**Density of states near the Fermi level and work function of single layers**

Here are 9 single layers, with their density of states near the Fermi level and work function as calculated with LDA using GPAW. The structures themselves come from an earlier relaxation with PBE.

```
crystal    DOS within 0.2 eV of the Fermi level (states/eV per atom)  work function (eV)
TaWTe4                                                         0.679                5.17
ReMoS4                                                         0.555                4.75
ReWS4                                                          0.538                4.60
ZrHfNbSe6                                                      0.506                5.41
NbSnS4                                                         0.465                6.04
TaMoS4                                                         0.445                6.18
Nb2MoSnS8                                                      0.411                6.16
TiReS4                                                         0.313                6.07
TaBiSe2S2                                                      0.239                5.85
```

By and large, the larger the work function, the lower the density of states near the Fermi level. TaMoS4 and TaBiSe2S2 go against this tendency. TaMoS4 has the larger work function (6.18 eV against 5.85 eV), yet its density of states near the Fermi level is higher than that of TaBiSe2S2: 0.445 states/eV per atom compared with 0.239 states/eV per atom.

A further case is TaWTe4 set beside ReWS4. Here the larger work function belongs to TaWTe4, 5.17 eV against 4.60 eV, yet TaWTe4 comes out with a density of states near the Fermi level of 0.679 states/eV per atom, which is higher than the 0.538 states/eV per atom of ReWS4. TaMoS4 tops the list for work function with 6.18 eV, while ReWS4 comes last with 4.60 eV. On average, the work function comes to 5.14 eV for the 3 crystals that contain rhenium, and to 5.80 eV for the rest.